The 9 crystals of space group Pmm2 considered here were each calculated with PBE, using VASP, and their shear modulus, band gap and longitudinal speed of sound are collected in the table.

```
crystal    shear modulus (GPa)  band gap (eV)  longitudinal speed of sound (km/s)
CdHgTeS                     13          0.000                                 3.1
CaCdAsBr                     5          1.071                                 2.7
Cs2TaNbO6                   30          1.882                                 4.3
LiTi2BiO6                   26          2.656                                 4.5
AlGaSbP                     36          0.228                                 5.1
AlGaPN                      66          0.000                                 7.3
MgZn3Se4                    24          1.427                                 4.3
Al2SbAs                     33          0.636                                 5.1
MgCdPCl                     13          1.496                                 3.9
```

The highest shear modulus in the table belongs to AlGaPN, with 66 GPa. At the other end of the range lies CaCdAsBr, with 5 GPa. On the whole, a higher shear modulus is accompanied by a higher longitudinal speed of sound. Cs2TaNbO6 and LiTi2BiO6 go against this tendency. Cs2TaNbO6 has the higher shear modulus of the two (30 GPa against 26 GPa). Yet its longitudinal speed of sound is lower: 4.3 km/s against 4.5 km/s. The mean shear modulus is 45 GPa for the 3 entries that contain aluminium and 18 GPa for all other entries.